### Maximum atomic spin moment and maximum gap near the Fermi level of point defects in crystals that contain sulfur

The table lists maximum atomic spin moment and maximum gap near the Fermi level for 13 point defects in crystals that contain sulfur, all calculated at the PBE0 level with VASP. Relaxation of the structures was done separately, with PBE, before the runs listed here.

| crystal | crystal structure | defect | max. spin moment of an atom (μB) | max. gap near the Fermi level (eV) |
|---|---|---|---|---|
| MnZnS2 | Cm | Mg-doped, cell of 32 atoms | 4.400 | 3.836 |
| KLuS2 | R-3m | 14.3% Sr | 0.061 | 2.835 |
| BaS | rock salt | Li interstitial, cell of 33 atoms | 0.008 | 2.780 |
| Mg2SeS | F-43m | P-doped, cell of 32 atoms | 0.324 | 2.361 |
| Zn2SeS | P3m1 | Zn vacancy (next to 1 S and 3 Se), cell of 35 atoms | 0.292 | 2.016 |
| KYS2 | R-3m | 12.5% As | 0.340 | 1.942 |
| NbTl3Se2S2 | Fmm2 | S-on-Tl antisite (6-fold site), cell of 32 atoms | 0.275 | 1.866 |
| KFeS2 | C2/c | Sb-doped, cell of 32 atoms | 3.554 | 1.767 |
| ZnS | P6_3mc | Sb-doped, cell of 32 atoms | 0.290 | 1.510 |
| Zn3Cd3TeSe3S2 | P31m | Cd vacancy, cell of 35 atoms | 0.368 | 1.323 |
| ZrSn3S8 | R-3m | Cl-doped, cell of 48 atoms | 0.052 | 1.252 |
| Pb6SeS5 | P-3m1 | 5.56% Cu | 0.048 | 1.081 |
| Cd2SeS | P3m1 | Au-doped, cell of 36 atoms | 0.223 | 1.044 |

No clear relation between maximum gap near the Fermi level and maximum atomic spin moment shows up in this table. The maximum atomic spin moment ranges from 0.008 μB for the Li interstitial in BaS to 4.400 μB for Mg-doped MnZnS2.